**Films with (110) faces: electron affinity and band gap**

For each of 6 films with (110) faces, the table shows the electron affinity and band gap. These figures were computed with PBEsol, using Quantum ESPRESSO 7.5.

```json
[
  {"crystal": "TaBO4(110)", "crystal structure": "I4_1/amd", "film": "6.6 Å", "electron affinity (eV)": 4.61, "band gap (eV)": 3.4},
  {"crystal": "TiSnS4(110)", "crystal structure": "Imma", "film": "12.5 Å", "electron affinity (eV)": 5.58, "band gap (eV)": 0.4},
  {"crystal": "BaS(110)", "crystal structure": "rock salt", "film": "9.1 Å", "electron affinity (eV)": 1.86, "band gap (eV)": 2.1},
  {"crystal": "NbBO4(110)", "crystal structure": "I4_1/amd", "film": "8.8 Å", "electron affinity (eV)": 5.15, "band gap (eV)": 2.7},
  {"crystal": "ScN(110)", "crystal structure": "rock salt", "film": "6.3 Å", "electron affinity (eV)": 2.63, "band gap (eV)": 0.9},
  {"crystal": "Si(110)", "crystal structure": "Ia-3", "film": "9.3 Å, H-capped", "electron affinity (eV)": 4.08, "band gap (eV)": 0.4}
]
```

The band gap and the electron affinity show no clear relation in this table.